### Single layers that contain selenium: work function and density of states near the Fermi level

The table holds calculated work function and density of states near the Fermi level. It covers 11 single layers that contain selenium. The calculations used PBEsol in Quantum ESPRESSO 7.5. The geometries come from an earlier relaxation with PBE.

```
crystal     work function (eV)  DOS within 0.2 eV of the Fermi level (states/eV per atom)
ZrHfTe2Se2                5.02                                                       0.17
ZrTeSe                    4.93                                                       0.22
TaFeSe4                   4.79                                                       0.29
CoSb2Se4                  4.45                                                       0.44
HfTeSe                    4.94                                                       0.18
WTeSe                     4.61                                                       0.26
ReMoSe4                   4.36                                                       0.47
VPt2Se6                   5.29                                                       0.57
NbSe2                     5.60                                                       0.90
ReSeS                     4.36                                                       0.71
MoTeSe                    4.76                                                       0.32
```

Of all entries, NbSe2 has the highest density of states near the Fermi level: 0.90 states/eV per atom. At the other end is ZrHfTe2Se2, with 0.17 states/eV per atom. The density of states near the Fermi level does not predict the work function here. No clear tendency is visible. For the 5 crystals that contain tellurium, the density of states near the Fermi level averages 0.23 states/eV per atom. The remaining crystals average 0.56 states/eV per atom.